Below you'll find 9 point defects in crystals that contain tungsten with their change in volume per atom and distance to the site's neighbours. These are calculated values. The method was PBEsol, run in VASP 6.6.1.

| crystal | crystal structure | defect | change in volume (%) | mean distance to neighbours (Å) |
|---|---|---|---|---|
| WSn3O8 | Pmmm | 11.1% Ga | -2.665 | 2.02 |
| VWC2 | Pmm2 | 25% Cr | -1.220 | 2.10 |
| MgWO4 | P2/c | 25% Cu | -0.551 | 2.07 |
| ZrWN2 | P-6m2 | Hf-doped, cell of 32 atoms | -0.203 | 2.11 |
| WMo3 | Cmmm | 3.7% Ta | 0.193 | 2.74 |
| IrWO4 | P-42_1m | 12.5% Nb | 0.290 | 2.01 |
| W | bcc | 3.12% Nb | 0.395 | 2.75 |
| WO3 | ReO3 type | N-doped, cell of 32 atoms | 0.558 | 1.92 |
| WSi2 | I4/mmm | 25% Ga | 2.914 | 2.65 |

WSi2 with 25% Ga comes out with the largest change in volume per atom, 2.914 %. At the other end is WSn3O8 with 11.1% Ga, with -2.665 %. Knowing the change in volume per atom of a crystal here tells you little about its distance to the site's neighbours.